For 11 crystals that contain tellurium, the table gives the band gaps as calculated with HSE03 in the unnamed plane-wave code. The structures used here are those relaxed with PBE. The column of mean atomic mass is derived from the formula and is not a result of the calculations.

<table>
<tr><th>crystal</th><th>mean atomic mass (u)</th><th>band gap (eV)</th></tr>
<tr><td>Hg6TeSe4S (P3m1)</td><td>140</td><td>0.000</td></tr>
<tr><td>Pb6TeSe4S (P-6m2)</td><td>143</td><td>1.203</td></tr>
<tr><td>Cd6TeSe2S3 (P31m)</td><td>88</td><td>1.239</td></tr>
<tr><td>BaLiLaTeO6 (F-43m)</td><td>51</td><td>4.659</td></tr>
<tr><td>BaLiLuTeO6 (F-43m)</td><td>54</td><td>4.226</td></tr>
<tr><td>NiPtTe2 (P-3m1)</td><td>127</td><td>0.000</td></tr>
<tr><td>Hg4Sn2TeSeS4 (Amm2)</td><td>115</td><td>0.000</td></tr>
<tr><td>ZnBe3TeSe2S (Cm)</td><td>51</td><td>2.388</td></tr>
<tr><td>Ge3TeS2 (P-3m1)</td><td>68</td><td>0.402</td></tr>
<tr><td>Zn6TeSe4S (P3m1)</td><td>72</td><td>1.130</td></tr>
<tr><td>Cd6Te2SeS3 (P31m)</td><td>92</td><td>0.981</td></tr>
</table>

A higher mean atomic mass generally goes with a smaller band gap. An exception: Pb6TeSe4S, with a higher mean atomic mass than Hg4Sn2TeSeS4 (143 u against 115 u), has a band gap of 1.203 eV, which is larger than the 0.000 eV of Hg4Sn2TeSeS4.